### Table of maximum gap near the Fermi level and change in volume per atom for antimony-doped crystals that contain oxygen

This table holds calculated values for 12 antimony-doped crystals that contain oxygen. It gives their maximum gap near the Fermi level and change in volume per atom. PBE in GPAW 26.7.0 was used.

```
crystal,crystal structure,defect,max. gap near the Fermi level (eV),change in volume (%)
CdSO4,Pmn2_1,"Sb-doped, cell of 24 atoms",3.115,6.00
SiPbB2O6,R-3,"Sb-doped, cell of 40 atoms",2.863,0.01
Si2N2O,Cmc2_1,"Sb-doped, cell of 30 atoms",2.280,3.29
TiSi2SnO8,Immm,"Sb-doped, cell of 36 atoms",1.794,3.88
Si3GeO8,Cmmm,"Sb-doped, cell of 24 atoms",1.763,8.51
ZnGeO3,R-3,"Sb-doped, cell of 40 atoms",1.726,3.31
CaCeZr2O7,Imma,"Sb-doped, cell of 44 atoms",1.553,0.35
ZnSiO3,R32,"Sb-doped, cell of 40 atoms",1.399,4.02
Ba2ZrSnO6,P4/mmm,"Sb-doped, cell of 40 atoms",1.372,1.00
SiGeO4,Cmmm,"Sb-doped, cell of 24 atoms",1.289,8.40
GeO2,P4_2/mnm,"Sb-doped, −2% biaxial strain in the (001) plane, cell of 24 atoms",0.770,3.56
TiMnO3,R-3,"Sb-doped, cell of 40 atoms",0.425,2.16
```

The largest value of the change in volume per atom is 8.51 %, for Sb-doped Si3GeO8. The smallest is 0.01 %, for Sb-doped SiPbB2O6. Knowing the maximum gap near the Fermi level does not help to predict the change in volume per atom in this set. Mean change in volume per atom of the 4 crystals that contain germanium: 5.95 %. Mean change in volume per atom of the others: 2.59 %. The maximum gap near the Fermi level of Sb-doped TiSi2SnO8 is 1.794 eV, that of Sb-doped Si3GeO8 is 1.763 eV. These are almost equal. The change in volume per atom, however, is 3.88 % for Sb-doped TiSi2SnO8 and 8.51 % for Sb-doped Si3GeO8.